The table lists band gap, minimum optical phonon frequency and static permittivity for 7 crystals of space group F-43m, calculated at the PBEsol level with Quantum ESPRESSO 7.5. The formula alone fixes the mean atomic mass, so this column is not a computed result.

| crystal | band gap (eV) | min. optical phonon at Γ (cm⁻¹) | mean atomic mass (u) | static relative permittivity |
|---|---|---|---|---|
| HfSi5N8 | 3.1 | 194.0 | 31 | 15 |
| LiHfAlPd | 0.8 | 168.7 | 80 | 27 |
| NaBH4 | 6.3 | 153.9 | 6 | 7 |
| MgZrAlIr | 1.0 | 150.5 | 84 | 37 |
| Mg4SiPbO8 | 1.7 | 122.9 | 33 | 12 |
| MgZnAl4Se8 | 1.6 | 82.3 | 59 | 12 |
| SiGeO4 | 4.3 | -127.6 | 27 | 4 |

As a rule, though not strictly, static permittivities and mean atomic masses rise together in this table. Compare HfSi5N8 with MgZnAl4Se8: the static permittivity is 15 against 12, while the mean atomic mass is 31 u against 59 u, so the mean atomic mass of HfSi5N8 is lower despite its higher static permittivity. The mean static permittivity is 25 for the 3 crystals that contain aluminium and 10 for all others.

Where the phonon table shows a negative frequency, the frequency is imaginary. This indicates that the crystal is not stable in the listed structure.